## Computed distance to the site's neighbours, change in volume per atom and density of states near the Fermi level of point defects in crystals that contain silicon

Calculations with HSE12 in the unnamed plane-wave code supplied the distance to the site's neighbours, change in volume per atom and density of states near the Fermi level shown here for 9 point defects in crystals that contain silicon.

```
crystal   crystal structure                      defect  mean distance to neighbours (Å)  change in volume (%)  DOS within 0.4 eV of the Fermi level (states/eV per atom)
BaSi2                P6/mmm  Ca-doped, cell of 36 atoms                            3.405                −1.209                                                       0.42
Mo5Si3               I4/mcm                        5% V                            2.475                −0.668                                                       0.41
Zr5Si3             P6_3/mcm  Ta-doped, cell of 32 atoms                            2.763                −0.934                                                       0.34
Sc2AlSi2             P4/mbm  Ge-doped, cell of 30 atoms                            2.647                 0.097                                                       0.29
TiCoSi                P-62m  Fe-doped, cell of 27 atoms                            2.588                 0.114                                                       0.29
AlCo2Si2              P-3m1  Sn-doped, cell of 45 atoms                            2.423                 1.525                                                       0.20
RuSi              CsCl type  In-doped, cell of 32 atoms                            2.613                 1.975                                                       0.09
WSi2                 I4/mmm  Fe-doped, cell of 27 atoms                            2.582                −0.539                                                       0.06
Si2Ge9C                P3m1  Sn-doped, cell of 36 atoms                            2.560                 1.789                                                       0.05
```

Values of change in volume per atom range from −1.209 % for Ca-doped BaSi2 up to 1.975 % for In-doped RuSi. In general, a larger change in volume per atom goes with a lower density of states near the Fermi level in this table. For Fe-doped TiCoSi (change in volume per atom 0.114 %, density of states near the Fermi level 0.29 states/eV per atom) and Fe-doped WSi2 (change in volume per atom −0.539 %, density of states near the Fermi level 0.06 states/eV per atom), the tendency fails: the larger change in volume per atom belongs to Fe-doped TiCoSi, yet its density of states near the Fermi level is higher.